# Arsenic-doped crystals: distance to the site's neighbours and substitution energy

Listed below are 18 arsenic-doped crystals together with their distance to the site's neighbours and substitution energy. All values were obtained from PBEsol calculations performed in VASP 6.6.1.

| crystal | crystal structure | defect | mean distance to neighbours (Å) | substitution energy (eV) |
|---|---|---|---|---|
| TaPO5 | C2/c | As-doped, cell of 28 atoms | 1.70 | 4.14 |
| NiWP | P-62m | As-doped, cell of 27 atoms | 2.28 | 1.41 |
| Si2GeC | P-4m2 | As-doped, cell of 32 atoms | 2.34 | 0.11 |
| TaSiC2 | R3m | As-doped, cell of 28 atoms | 2.37 | 0.31 |
| Ta4N5 | I4/m | As-doped, cell of 36 atoms | 2.40 | 4.93 |
| Fe3Si | Fm-3m | As-doped, cell of 32 atoms | 2.41 | 1.11 |
| Si3C | R3m | As-doped, cell of 28 atoms | 2.43 | 1.33 |
| Si9Ge | R3m | As-doped, cell of 40 atoms | 2.43 | 0.33 |
| Ga3P2N | P3m1 | As-doped, cell of 24 atoms | 2.44 | -0.80 |
| Si4Ge5Sn | Imm2 | As-doped, cell of 30 atoms | 2.45 | 0.62 |
| Si7C | Amm2 | As-doped, cell of 32 atoms | 2.49 | -1.90 |
| CdTe | zinc blende | As-doped, cell of 32 atoms | 2.58 | 1.35 |
| Cd6Se5S | P3m1 | As-doped, cell of 36 atoms | 2.58 | 2.01 |
| GaInSbP | P3m1 | As-doped, cell of 32 atoms | 2.58 | 0.05 |
| Mg4Se3S | Pm | As-doped, cell of 32 atoms | 2.61 | 3.32 |
| ZrHfTaS6 | – | As-doped, sheet, cell of 27 atoms | 2.62 | 2.14 |
| Na4CaCS | P-6m2 | As-doped, cell of 28 atoms | 2.90 | 2.31 |
| Ca2Au2Pb | P4/mbm | As-doped, cell of 30 atoms | 3.38 | -0.15 |

The distance to the site's neighbours does not follow the substitution energy in any evident way within this set. As-doped Ca2Au2Pb shows the largest distance to the site's neighbours in the set, 3.38 Å, while As-doped TaPO5 shows the smallest, 1.70 Å. Only neutral defects are included, and the energies assume that atoms are exchanged with the pure elements.